Computed maximum shift of a host atom and outward shift of the neighbours of zinc vacancies in crystals that contain sulfur

The table below lists the maximum shift of a host atom and outward shift of the neighbours of 15 zinc vacancies in crystals that contain sulfur, all calculated with Stillinger-Weber in LAMMPS 22 Jul 2025.

```json
[
  {"crystal": "Zn3SeS2", "crystal structure": "R3m", "defect": "Zn vacancy (site 5 of 6), cell of 35 atoms", "max. shift of a host atom (Å)": 0.066, "mean outward shift of neighbours (Å)": 0.043},
  {"crystal": "Zn3TeSeS", "crystal structure": "P3m1", "defect": "Zn vacancy (next to 3 Se and 1 Te), +0.75% biaxial strain in the (0001) plane, cell of 23 atoms", "max. shift of a host atom (Å)": 0.068, "mean outward shift of neighbours (Å)": 0.040},
  {"crystal": "Zn3Se2S", "crystal structure": "P6_3mc", "defect": "Zn vacancy (next to 3 S and 1 Se), cell of 35 atoms", "max. shift of a host atom (Å)": 0.097, "mean outward shift of neighbours (Å)": 0.070},
  {"crystal": "Zn2SeS", "crystal structure": "R3m", "defect": "Zn vacancy (next to 3 S and 1 Se), cell of 27 atoms", "max. shift of a host atom (Å)": 0.103, "mean outward shift of neighbours (Å)": 0.068},
  {"crystal": "Zn2Cd2SeS3", "crystal structure": "P3m1", "defect": "Zn vacancy (next to 3 S and 1 Se), cell of 31 atoms", "max. shift of a host atom (Å)": 0.193, "mean outward shift of neighbours (Å)": 0.134},
  {"crystal": "ZnCd2Se2S", "crystal structure": "Imm2", "defect": "Zn vacancy, cell of 29 atoms", "max. shift of a host atom (Å)": 0.287, "mean outward shift of neighbours (Å)": -0.050},
  {"crystal": "Zn5Te2S3", "crystal structure": "C2", "defect": "Zn vacancy (site 3 of 3), cell of 39 atoms", "max. shift of a host atom (Å)": 0.292, "mean outward shift of neighbours (Å)": -0.075},
  {"crystal": "Zn4SeS3", "crystal structure": "Amm2", "defect": "Zn vacancy (next to 2 S and 2 Se), cell of 47 atoms", "max. shift of a host atom (Å)": 0.315, "mean outward shift of neighbours (Å)": -0.128},
  {"crystal": "ZnS", "crystal structure": "P3m1", "defect": "Zn vacancy (site 1 of 8), cell of 47 atoms", "max. shift of a host atom (Å)": 0.335, "mean outward shift of neighbours (Å)": -0.324},
  {"crystal": "Zn2HgS3", "crystal structure": "P6_3mc", "defect": "Zn vacancy (site 1 of 2), cell of 35 atoms", "max. shift of a host atom (Å)": 0.342, "mean outward shift of neighbours (Å)": -0.334},
  {"crystal": "ZnCd2S3", "crystal structure": "Imm2", "defect": "Zn vacancy, cell of 29 atoms", "max. shift of a host atom (Å)": 0.342, "mean outward shift of neighbours (Å)": -0.326},
  {"crystal": "Zn5CdSe3S3", "crystal structure": "P3m1", "defect": "Zn vacancy (site 3 of 5), cell of 35 atoms", "max. shift of a host atom (Å)": 0.355, "mean outward shift of neighbours (Å)": -0.327},
  {"crystal": "Zn3Cd2Se2S3", "crystal structure": "R3m", "defect": "Zn vacancy (site 3 of 3), cell of 29 atoms", "max. shift of a host atom (Å)": 0.399, "mean outward shift of neighbours (Å)": -0.392},
  {"crystal": "Zn3Cd3Se2S4", "crystal structure": "P3m1", "defect": "Zn vacancy (site 3 of 3), cell of 35 atoms", "max. shift of a host atom (Å)": 0.416, "mean outward shift of neighbours (Å)": -0.406},
  {"crystal": "ZnCd2HgS4", "crystal structure": "P3m1", "defect": "Zn vacancy, cell of 31 atoms", "max. shift of a host atom (Å)": 0.655, "mean outward shift of neighbours (Å)": -0.199}
]
```

In general, the maximum shift of a host atom falls as the outward shift of the neighbours rises, though not in every case. One departure concerns the Zn vacancy in ZnCd2HgS4 and the Zn vacancy in Zn2HgS3. The outward shift of the neighbours is -0.199 Å for the Zn vacancy in ZnCd2HgS4 and -0.334 Å for the Zn vacancy in Zn2HgS3, while the maximum shift of a host atom is 0.655 Å and 0.342 Å respectively, so the maximum shift of a host atom of the Zn vacancy in ZnCd2HgS4 is larger despite the larger outward shift of the neighbours. Of the crystals in the table, 7 contain cadmium. Their mean maximum shift of a host atom is 0.378 Å, while that of the rest is 0.202 Å.